## Computed longitudinal speed of sound and Poisson's ratio of crystals that contain strontium

For 9 crystals that contain strontium, the following table gives the longitudinal speed of sound and Poisson's ratio. These values come from calculations with MACE-MPA-0+D3(BJ), carried out in MACE.

```
crystal             longitudinal speed of sound (km/s)  Poisson's ratio
Sr4Sb2O (I4/mmm)                                   4.1            0.232
Sr2TiPbO6 (Fm-3m)                                  6.1            0.283
SrCaSn2O6 (Fm-3m)                                  6.9            0.259
Sr3ZnO4 (Pm-3m)                                    6.0            0.232
SrHgPBr (Pmm2)                                     3.1            0.285
Ba2SrTi3O9 (P-3m1)                                 7.6            0.243
BaSrSeO (P4/mmm)                                   4.2            0.244
Ba2SrTi3O9 (Cm)                                    6.2            0.272
SrMgTi2O6 (Fm-3m)                                  8.5            0.275
```

The two ends of the table in longitudinal speed of sound are SrMgTi2O6, with 8.5 km/s, and SrHgPBr, with 3.1 km/s, the former having the highest longitudinal speed of sound and the latter the lowest longitudinal speed of sound. Knowing the Poisson's ratio of a crystal in this table tells us little about its longitudinal speed of sound, since the two are not related in any evident way.